## Crystals that contain vanadium: band gap on the k-point mesh and maximum atomic spin moment

Below are 9 crystals that contain vanadium. The band gap on the k-point mesh and maximum atomic spin moment in the table come from r2SCAN calculations run in VASP 6.6.1. All geometries come from an earlier relaxation with PBE+U. A gap below 0.1 eV counts as zero.

```
crystal,structure,gap on the k-point mesh (eV),max. spin moment of an atom (μB)
Na2VFeO4,C2,0.00,4.1
BaVFeF7,C2,0.14,3.8
Ba2SrV2O8,R3m,3.88,0.0
SrVF6,Cmme,0.68,1.0
Rb2Nb4V2O13,C2/m,0.00,2.4
Mg4V6WO16,I-43m,0.40,1.9
VTl3F6,R-3m,1.14,1.9
V3In3Ni2O14,P31m,0.46,1.6
VTl5O5,C2/m,1.19,0.0
```

The maximum atomic spin moment and the band gap on the k-point mesh tend to move in opposite directions in this table. Compare VTl3F6 with V3In3Ni2O14: at 1.9 μB against 1.6 μB, the maximum atomic spin moment of VTl3F6 is larger, while its band gap on the k-point mesh of 1.14 eV is larger than the 0.46 eV of V3In3Ni2O14.